Vanadium-doped crystals: computed maximum atomic spin moment, distance to the site's neighbours and change in volume per atom

For 7 vanadium-doped crystals, the maximum atomic spin moment, distance to the site's neighbours and change in volume per atom were computed with r2SCAN+D3(BJ)-ATM in the unnamed plane-wave code. The table shows them.

| crystal | crystal structure | defect | max. spin moment of an atom (μB) | mean distance to neighbours (Å) | change in volume (%) |
|---|---|---|---|---|---|
| K3NaSe2O8 | P-3m1 | V-doped, cell of 42 atoms | 0.389 | 1.70 | 0.721 |
| HfO2 | P4_2/nmc | V-doped, cell of 48 atoms | 0.820 | 1.83 | 0.186 |
| Ba2SnO4 | I4/mmm | V-doped, cell of 35 atoms | 0.854 | 1.97 | −1.615 |
| TiS2 | CdI2 type | V-doped, cell of 27 atoms | 0.983 | 2.38 | −0.903 |
| GaN | wurtzite | V-doped, cell of 48 atoms | 1.579 | 1.98 | 0.348 |
| In2O3 | R-3c | V-doped, cell of 40 atoms | 1.599 | 2.06 | −1.289 |
| In | I4/mmm | V-doped, cell of 32 atoms | 3.133 | 3.19 | −2.118 |

The change in volume per atom ranges from −2.118 % for V-doped In to 0.721 % for V-doped K3NaSe2O8. The distance to the site's neighbours and the change in volume per atom mostly run opposite: where the distance to the site's neighbours is larger, the change in volume per atom tends to be smaller. An exception is V-doped TiS2: its distance to the site's neighbours is larger than that of V-doped Ba2SnO4 (2.38 Å against 1.97 Å), yet its change in volume per atom is larger (−0.903 % against −1.615 %). V-doped Ba2SnO4 and V-doped GaN have nearly the same distance to the site's neighbours (1.97 Å and 1.98 Å) but clearly different changes in volume per atom (−1.615 % and 0.348 %).